### Films with (010) faces compared by surface energy and density of states near the Fermi level

This table covers 6 films with (010) faces. Their surface energy and density of states near the Fermi level were calculated in FLEUR at the PBE level.

```
crystal        crystal structure    film  surface energy (J/m²)  DOS within 0.2 eV of the Fermi level (states/eV per atom)
TaW(010)                    Cmmm   9.2 Å                  2.707                                                       0.82
TiSi(010)                   Pnma   7.3 Å                  1.910                                                       0.68
ZrSi(010)                   Pnma   7.6 Å                  1.796                                                       0.48
WSiGe(010)                  Cmmm  16.2 Å                  1.719                                                       0.40
HfSi(010)              NiAs type   9.7 Å                  1.349                                                       0.32
HfTi2CN2(010)               Immm   8.9 Å                  1.309                                                       0.32
```

Looking across the table, surface energy and density of states near the Fermi level mostly move together, a higher surface energy usually meaning a higher density of states near the Fermi level. In this set, the surface energy is highest for TaW(010) (2.707 J/m²) and lowest for HfTi2CN2(010) (1.309 J/m²).